Calculations with PBEsol in VASP provided the maximum gap near the Fermi level and distance to the site's neighbours of the 14 point defects in crystals that contain zinc collected in the following table.

| crystal | crystal structure | defect | max. gap near the Fermi level (eV) | mean distance to neighbours (Å) |
|---|---|---|---|---|
| MgZn3O4 | Pm | 6.25% N | 1.04 | 1.964 |
| MgZn2O3 | Imm2 | 10% Al, +1% biaxial strain in the (100) plane | 1.39 | 1.805 |
| MgZnSe2 | Cm | 6.25% N | 1.67 | 1.998 |
| NaZnAs | P4/nmm | 6.25% Te, +2.25% biaxial strain in the (001) plane | 0.38 | 2.845 |
| ZnCd3Se2S2 | Pm | 16.7% In, +1.2% biaxial strain in the (001) plane | 0.39 | 2.634 |
| ZnSnO3 | R3c | V-doped, cell of 40 atoms | 1.53 | 1.964 |
| MgZnO2 | Pmc2_1 | In-doped, cell of 32 atoms | 1.56 | 2.106 |
| Mg2ZnCdS4 | R-3m | 6.25% Cl | 1.26 | 2.764 |
| Zn2TeSe | P-4m2 | Sb-doped, cell of 32 atoms | 0.69 | 2.553 |
| ZnSiN2 | R3m | In-doped, cell of 28 atoms | 0.72 | 2.045 |
| ZnS | R3m | 20% Ga | 1.14 | 2.362 |
| Zn8SeS7 | P3m1 | 14.3% Cl | 0.59 | 2.625 |
| Mg2ZnCdO4 | Amm2 | Al-doped, cell of 32 atoms | 1.33 | 1.818 |
| K4ZnP2 | R-3m | Si-doped, cell of 28 atoms | 0.52 | 2.290 |

The maximum gap near the Fermi level ranges from 0.38 eV for NaZnAs with 6.25% Te to 1.67 eV for MgZnSe2 with 6.25% N. As a rule, though with some deviations, the crystals whose maximum gap near the Fermi level is larger are those whose distance to the site's neighbours is smaller. A counterexample is provided by Mg2ZnCdS4 with 6.25% Cl and Si-doped K4ZnP2. With a maximum gap near the Fermi level of 1.26 eV, Mg2ZnCdS4 with 6.25% Cl exceeds the 0.52 eV of Si-doped K4ZnP2 in this respect, yet its distance to the site's neighbours is larger: 2.764 Å, as opposed to 2.290 Å for Si-doped K4ZnP2.